For 11 crystals that contain tantalum, I calculated the formation energy, density and volume per atom with vdW-DF-C09 in SIESTA, and the results are in the table below. As for the mean atomic mass, that is taken from the formula rather than calculated.

```
crystal	formation energy (eV/atom)	density (g/cm³)	mean atomic mass (u)	volume per atom (Å³)
LiTaO3 (R3c)	-2.941	7.417	47	10.6
KTaO3 (R3m)	-2.974	7.009	54	12.7
Ta3VO10 (Pm)	-2.878	6.682	54	13.4
Ba2LaTaO6 (R-3)	-3.524	7.198	69	15.9
TaAgP2 (R-3m)	-0.168	8.647	88	16.8
TaSe4 (P4/mcc)	-0.529	7.407	99	22.3
Ta3AlCo6Ir2 (Cm)	-0.280	13.885	109	13.0
TaPt2SnSe8 (P2/m)	-0.385	7.991	110	22.9
MgTa3 (Pm-3n)	0.365	13.113	142	18.0
Ta3Sn (Pm-3n)	-0.033	14.954	165	18.4
TaNbW4 (Cmme)	-0.063	17.088	168	16.3
```

MgTa3 has the highest formation energy in the table, at 0.365 eV/atom, and Ba2LaTaO6 the lowest, at -3.524 eV/atom. Broadly speaking, a crystal with a higher formation energy also has a higher density, but the pattern is not strict.

Ta3VO10 and Ba2LaTaO6 go the other way. The formation energy is -2.878 eV/atom for Ta3VO10 and -3.524 eV/atom for Ba2LaTaO6, so higher for Ta3VO10, but the density of Ta3VO10 is lower, 6.682 g/cm³ against 7.198 g/cm³. Taking the 4 crystals that contain oxygen, the mean formation energy is -3.079 eV/atom, against -0.156 eV/atom for the rest. Calculations of this kind don't show whether all of these crystals can actually be made, and some of them exist only on paper.